# Films with (001) faces, with calculated electron affinity, ionisation energy and minimum direct gap

Values of electron affinity, ionisation energy and minimum direct gap for 15 films with (001) faces. They were calculated in GPAW with PBEsol. The calculations use structures relaxed beforehand with r2SCAN.

```
crystal      crystal structure                    film  electron affinity (eV)  ionisation energy (eV)  minimum direct gap (eV)
InCl(001)                 Cmcm                  13.4 Å                   3.284                   4.989                     1.73
AlN(001)             rock salt                   6.1 Å                   1.461                   5.010                     3.55
MgZnO2(001)                  –  8 Å, Zn at the surface                   3.655                   5.016                     2.67
AlSiP3(001)               Pnma                   9.1 Å                   4.820                   5.063                     0.55
BaGeO3(001)         P2_12_12_1                   6.4 Å                   1.625                   5.165                     3.62
AgCl(001)            rock salt                  22.2 Å                   4.694                   5.491                     2.10
MgSiO3(001)               C2/c                   4.9 Å                   2.420                   5.713                     3.32
Ag2CO3(001)             P2_1/m                   4.9 Å                   4.288                   5.719                     1.85
HfSnO4(001)             P2_1/m                  13.6 Å                   4.713                   6.799                     2.09
AgReO4(001)             I4_1/a                  11.6 Å                   5.258                   7.104                     2.02
SiGeO4(001)               P2/c                   9.3 Å                   3.866                   7.180                     3.32
GeO2(001)             P4_12_12                   7.2 Å                   5.371                   7.715                     2.35
ZnWO4(001)                P2/c                  12.3 Å                   5.153                   7.715                     2.83
SiO2(001)             P4_12_12                   8.9 Å                   3.746                   7.789                     4.09
NaBiF6(001)              Fm-3m                   4.3 Å                   6.219                   9.394                     3.19
```

For electron affinity, the top value is 6.219 eV, for NaBiF6(001). The bottom value is 1.461 eV, for AlN(001). Electron affinity and ionisation energy tend to rise together. Where the electron affinity is larger, the ionisation energy is mostly higher. Compare AlSiP3(001) with SiO2(001). AlSiP3(001) has the larger electron affinity (4.820 eV against 3.746 eV), but its ionisation energy is lower (5.063 eV against 7.789 eV).